The following table gives calculated values of minimum direct gap, maximum zone-centre phonon frequency without LO shift, mean nearest-neighbour distance and elastic constant C12 for 8 crystals that contain tellurium. All values were obtained with r2SCAN+D3(BJ) in GPAW 26.7.0.

```
crystal               minimum direct gap (eV)  max. phonon at Γ, no LO shift (cm⁻¹)  mean nearest-neighbour distance (Å)  C12 (GPa)
KNaTe (P4/nmm)                           2.71                                197.50                               3.2307          7
Na2Ag2TeSe (P4mm)                        0.66                                177.88                               2.8872         16
Li2Te (antifluorite)                     3.91                                314.07                               2.7985         17
GaIn3Te4 (P3m1)                          0.60                                246.62                               2.7427         18
LaAlTe3 (P3m1)                           0.79                                360.25                               2.8100         21
LaInTe3 (P3m1)                           0.68                                189.56                               2.9262         22
Al2TeSe (P6_3mc)                         1.85                                451.01                               2.5459         23
Zn4TeS3 (P3m1)                           0.84                                345.85                               2.3498         52
```

Crystals with a higher elastic constant C12 tend, on the whole, to have a smaller mean nearest-neighbour distance. LaInTe3 departs from this trend. Its elastic constant C12 is higher than that of Li2Te (22 GPa against 17 GPa), yet its mean nearest-neighbour distance is larger (2.9262 Å against 2.7985 Å).